Calculated values of maximum shift of a host atom, outward shift of the neighbours and gap between filled and empty levels for 11 point defects in crystals that contain lutetium follow. All runs used PBE in VASP.

\begin{tabular}{lrrrrr}
\hline
crystal & crystal structure & defect & max. shift of a host atom (Å) & mean outward shift of neighbours (Å) & gap between filled and empty levels (eV) \\
\hline
Lu2CdS4 & spinel & Cd vacancy, cell of 27 atoms & 0.1 & 0.059 & 0.000 \\
RbLuO2 & R-3m & Lu vacancy, cell of 27 atoms & 0.4 & 0.364 & 0.000 \\
LuF3 & P-3c1 & Lu vacancy, cell of 23 atoms & 0.3 & 0.154 & 0.000 \\
La2LuY3O9 & Cm & Lu-on-Y antisite (site 3 of 3), cell of 30 atoms & 0.1 & -0.025 & 3.629 \\
NaLuS2 & R-3m & S vacancy, cell of 27 atoms & 0.1 & -0.043 & 0.454 \\
LuTaO4 & C2/c & O vacancy (4-fold site), cell of 23 atoms & 0.1 & -0.008 & 1.236 \\
LuScSi2O7 & C2 & O vacancy (site 3 of 4), cell of 32 atoms & 0.3 & -0.312 & 3.742 \\
LuBi2ClO4 & P4/mmm & Bi-on-Lu antisite, cell of 32 atoms & 0.1 & 0.108 & 1.332 \\
LuAl3O6 & R3 & Al vacancy (site 1 of 3), cell of 39 atoms & 0.5 & 0.197 & 0.318 \\
KLuS2 & R-3m & K vacancy, cell of 27 atoms & 0.1 & 0.026 & 0.000 \\
LuTaSi2O8 & I-4 & O vacancy (site 1 of 2), cell of 23 atoms & 0.2 & -0.232 & 1.743 \\
\hline
\end{tabular}

Outward shift of the neighbours and gap between filled and empty levels mostly move in opposite directions here. Compare the Al vacancy in LuAl3O6 and the Cd vacancy in Lu2CdS4: the outward shift of the neighbours is 0.197 Å against 0.059 Å, the gap between filled and empty levels 0.318 eV against 0.000 eV, so the Al vacancy in LuAl3O6 combines a larger outward shift of the neighbours with a gap between filled and empty levels that is larger.

The tendency also fails for the Bi-on-Lu antisite in LuBi2ClO4 and the S vacancy in NaLuS2. Although the outward shift of the neighbours of the Bi-on-Lu antisite in LuBi2ClO4 is larger (0.108 Å against -0.043 Å), its gap between filled and empty levels is larger (1.332 eV against 0.454 eV for the S vacancy in NaLuS2). The gap between filled and empty levels averages 1.714 eV over the 7 crystals that contain oxygen and 0.114 eV over all others.